**Debye temperature and density of crystals of three elements**

We calculate the Debye temperature and density of 10 crystals of three elements with PBE, using the unnamed code, and collect the results in the table below.

\begin{tabular}{lrrr}
\hline
crystal & structure & elastic Debye temperature (K) & density (g/cm³) \\
\hline
SnPb2S3 & P-3m1 & 239.4 & 6.592 \\
AlIn3Sb4 & Cm & 205.6 & 5.121 \\
Pd2SiGe & P4/mmm & 217.7 & 8.595 \\
ZnHgO2 & P3m1 & 214.4 & 8.284 \\
SiGe2Sn & P-4m2 & 321.4 & 4.720 \\
CuScO2 & P6\_3/mmc & 459.1 & 4.479 \\
GaHO2 & Pnma & 614.9 & 4.990 \\
CdPbSe2 & R-3m & 189.1 & 7.442 \\
Sc4Se3O3 & R32 & 384.1 & 4.429 \\
CaZrSi2 & Amm2 & 482.1 & 3.875 \\
\hline
\end{tabular}

Crystals with a higher Debye temperature mostly have a lower density. Compare GaHO2 with Sc4Se3O3: GaHO2 has the higher Debye temperature, 614.9 K against 384.1 K, while its density of 4.990 g/cm³ is higher than the 4.429 g/cm³ of Sc4Se3O3. We see the same break for Pd2SiGe compared with AlIn3Sb4. The Debye temperature of Pd2SiGe is higher, at 217.7 K against 205.6 K for AlIn3Sb4, while its density is higher, at 8.595 g/cm³ against 5.121 g/cm³. At the top of the range for density stands Pd2SiGe with 8.595 g/cm³. At the bottom stands CaZrSi2 with 3.875 g/cm³.